# Table of maximum atomic spin moment and density of states near the Fermi level: point defects in crystals that contain iron

For 10 point defects in crystals that contain iron, the table shows maximum atomic spin moment and density of states near the Fermi level. These are results of PBEsol calculations run in SIESTA 5.4.2. Crystal structures were relaxed with PBE before these calculations.

| crystal | crystal structure | defect | max. spin moment of an atom (μB) | DOS within 0.4 eV of the Fermi level (states/eV per atom) |
|---|---|---|---|---|
| FePt | R-3m | Pt vacancy, cell of 31 atoms | 2.97 | 1.0 |
| Fe4PdPt3 | Cmmm | 8.33% Ni | 2.96 | 0.8 |
| TaFeNiPt | P4mm | 12.5% Pd | 2.93 | 0.9 |
| Fe3Co2Ni | Cmmm | Fe-on-Co antisite, cell of 24 atoms | 2.79 | 0.9 |
| Fe3CoNi2 | P4/mmm | 16.7% Ru, +1% biaxial strain in the (001) plane | 2.75 | 1.2 |
| Na4ZnFe3As4 | Pmm2 | 25% Pb | 2.73 | 0.6 |
| FeMoAs2 | Pmn2_1 | 25% W | 2.01 | 0.7 |
| FeSn | P6/mmm | Al-doped, cell of 36 atoms | 2.01 | 0.7 |
| BaAl9Fe2 | P6/mmm | Cr-doped, cell of 24 atoms | 1.61 | 0.5 |
| FeNiB2 | Amm2 | Al-doped, cell of 24 atoms | 1.21 | 0.5 |

The tendency is for the maximum atomic spin moment to be larger in crystals whose density of states near the Fermi level is higher. One exception: Fe3CoNi2 with 16.7% Ru has a higher density of states near the Fermi level than Fe4PdPt3 with 8.33% Ni, 1.2 states/eV per atom against 0.8 states/eV per atom, but a smaller maximum atomic spin moment, 2.75 μB against 2.96 μB.